The table lists 15 films that contain germanium with their work function and density of states near the Fermi level. We calculate all values with PBE in CP2K 2026.2. Before these calculations we relax all structures with PBEsol.

| crystal | crystal structure | film | work function (eV) | DOS within 0.2 eV of the Fermi level (states/eV per atom) |
|---|---|---|---|---|
| Pt3Ge(010) | C2/m | 11.7 Å | 5.26 | 0.62 |
| W3Si4Ge2(100) | Fmm2 | 6.9 Å | 4.37 | 0.70 |
| NiPtSiGe(100) | Pmn2_1 | 3.5 Å | 4.82 | 0.63 |
| TaSiGe(0001) | P3_212 | 6.7 Å | 4.43 | 0.73 |
| NiPdGe(100) | Pmn2_1 | 3.9 Å | 4.60 | 0.88 |
| GeSn3C2(11-20) | P3m1 | 5.7 Å | 4.29 | 0.33 |
| Si3Ge2C(100) | Imm2 | 5.4 Å | 4.88 | 0.38 |
| RhGe(001) | P2_13 | 9.7 Å | 4.48 | 0.55 |
| ZrGe2(010) | Cmcm | 7.4 Å | 4.05 | 0.45 |
| LaTiGe2(001) | Cmcm | 6.2 Å | 3.29 | 1.22 |
| ZrSiGe(001) | C2/c | 4.5 Å | 3.78 | 0.65 |
| HfGe2(010) | Cmcm | 22.1 Å | 4.17 | 0.29 |
| Ta3Si2Ge4(001) | C222 | 6.7 Å | 4.41 | 0.98 |
| NiRuGe2(001) | P2_1/m | 6.3 Å | 4.62 | 0.51 |
| CoPdGe2(100) | Pmn2_1 | 10.2 Å | 4.46 | 0.50 |

HfGe2(010) shows the lowest density of states near the Fermi level, 0.29 states/eV per atom. LaTiGe2(001) shows the highest, 1.22 states/eV per atom. In this table the density of states near the Fermi level and the work function show no clear relation.